For 6 crystals that contain gallium we calculated the effective electron mass and band gap with RPBE+D3, using GPAW. The results are collected in the table below. Structural relaxation was done separately, with PBEsol, ahead of the calculations reported here.

| crystal | electron mass (mₑ) | band gap (eV) |
|---|---|---|
| AlGa2Sb3 (I-4m2) | 0.04 | 0.5 |
| AlGa2As3 (I-4m2) | 0.07 | 1.0 |
| Al3Ga2In3As6P2 (Pm) | 0.08 | 0.9 |
| Al2Ga2SbAsP2 (C2) | 0.16 | 1.1 |
| Al2Ga2SbAsP2 (P-4) | 0.17 | 1.1 |
| AlGa2N3 (Imm2) | 0.22 | 2.6 |

The band gap spans a range from 0.5 eV for AlGa2Sb3 up to 2.6 eV for AlGa2N3. The table shows a positive tendency between effective electron mass and band gap. A larger effective electron mass mostly comes with a larger band gap. Al3Ga2In3As6P2 and AlGa2As3 go against this tendency. The effective electron mass of Al3Ga2In3As6P2 (0.08 mₑ) is larger than that of AlGa2As3 (0.07 mₑ), yet its band gap (0.9 eV) is smaller than the band gap of AlGa2As3 (1.0 eV). The 3 crystals that contain antimony have a mean band gap of 0.9 eV. The others average 1.5 eV.